## Maximum atomic spin moments across crystals that contain manganese, computed values

The values in the table are computed ones: the maximum atomic spin moments of 9 crystals that contain manganese, from LDA (VWN) runs in FLEUR. Before these calculations, the structures had already been relaxed with r2SCAN. The mean atomic mass is included for reference and is simply worked out from the formula of each crystal.

\begin{tabular}{lrrr}
\hline
crystal & structure & max. spin moment of an atom (μB) & mean atomic mass (u) \\
\hline
MnCdSe2 & Cm & 4.13 & 81.3 \\
MnCdTe2 & Cm & 4.11 & 105.6 \\
MnCoPd6 & P4/mmm & 3.85 & 94.0 \\
MnCoPt6 & P4/mmm & 3.69 & 160.5 \\
Mn5FeSn2 & Amm2 & 3.07 & 71.0 \\
CaMnO2 & P4/mmm & 2.97 & 31.8 \\
MnCo2Ge & Heusler & 2.94 & 61.4 \\
Mn5FeGe2 & Amm2 & 2.59 & 59.5 \\
Mn2N & P-31m & 1.91 & 41.3 \\
\hline
\end{tabular}

The largest maximum atomic spin moment belongs to MnCdSe2 (4.13 μB), the smallest maximum atomic spin moment to Mn2N (1.91 μB). Crystals with a larger maximum atomic spin moment tend to have a higher mean atomic mass as well, though this is not a strict rule. Compare MnCdSe2 with MnCoPt6. Although MnCdSe2 has a larger maximum atomic spin moment (4.13 μB versus 3.69 μB), its mean atomic mass is lower (81.3 u versus 160.5 u).